The table below lists the calculated gap between filled and empty levels and defect formation energy of 11 point defects in crystals that contain zinc. All values were obtained with r2SCAN in VASP 6.6.1.

| crystal | crystal structure | defect | gap between filled and empty levels (eV) | defect formation energy (eV) |
|---|---|---|---|---|
| Zn3Be2SeS4 | R3m | S vacancy (site 4 of 4), cell of 39 atoms | 1.22 | 4.0 |
| ZnGa2O4 | spinel | Ga-on-Zn antisite, cell of 28 atoms | 0.00 | 1.4 |
| ZnF2 | Pbcn | Zn vacancy, cell of 23 atoms | 0.00 | 0.8 |
| ScZn3AlO6 | R3m | O vacancy (site 6 of 6), cell of 32 atoms | 1.39 | 6.0 |
| MgZn3Cd2O6 | Cm | Cd vacancy (site 2 of 2), cell of 35 atoms | 0.00 | 5.1 |
| Zn5CdTe6 | Cm | Te vacancy (site 1 of 6), cell of 23 atoms | 1.54 | 3.4 |
| ZnCO3 | R-3c | Zn vacancy, cell of 39 atoms | 0.00 | 6.2 |
| Zn3Cd3Te5Se | P3m1 | Te-on-Zn antisite (next to 1 Se and 3 Te), cell of 36 atoms | 0.58 | 2.7 |
| Zn2CdO3 | P6_3mc | Zn vacancy (site 1 of 2), cell of 47 atoms | 0.04 | 5.9 |
| TiZnO3 | R-3 | O vacancy, cell of 39 atoms | 1.53 | 5.5 |
| Ba2ZnMoO6 | Fm-3m | Zn vacancy, cell of 39 atoms | 0.00 | 6.5 |

The defect formation energy ranges from 0.8 eV for the Zn vacancy in ZnF2 up to 6.5 eV for the Zn vacancy in Ba2ZnMoO6. The defect formation energy does not follow the gap between filled and empty levels in any evident way across this set. For the 7 crystals that contain oxygen, the mean defect formation energy comes to 5.2 eV, against 2.7 eV for all others. Energies of the neutral defects are given relative to the pure elements, with which atoms are exchanged.